Logged here are 11 crystals of space group R-3m with their maximum atomic spin moments, computed at the PBE level using CP2K 2026.2. No calculation was needed for the mean atomic mass, which is fixed by the formula.

| crystal | max. spin moment of an atom (μB) | mean atomic mass (u) |
|---|---|---|
| CoMo3 | 0.000 | 86.70 |
| CoMo | 1.101 | 77.44 |
| FeNi6Pt | 3.100 | 75.39 |
| Zr2TiAl | 1.611 | 64.32 |
| CrPdO2 | 2.958 | 47.60 |
| CrMoC2 | 2.185 | 42.99 |
| NaRuO2 | 0.000 | 39.01 |
| CuCrO2 | 3.103 | 36.88 |
| Na2Ti3Cl8 | 2.053 | 36.40 |
| NaNiO2 | 0.817 | 28.42 |
| Li2MgMn3O8 | 2.973 | 23.64 |

FeNi6Pt and CuCrO2 have almost the same maximum atomic spin moment (3.100 μB and 3.103 μB), yet their values of mean atomic mass differ clearly: 75.39 u against 36.88 u. Maximum atomic spin moment and mean atomic mass do not appear to be connected in any clear way across these crystals. Of the crystals listed, 3 contain chromium. Their mean maximum atomic spin moment is 2.749 μB, whilst the others come to 1.457 μB.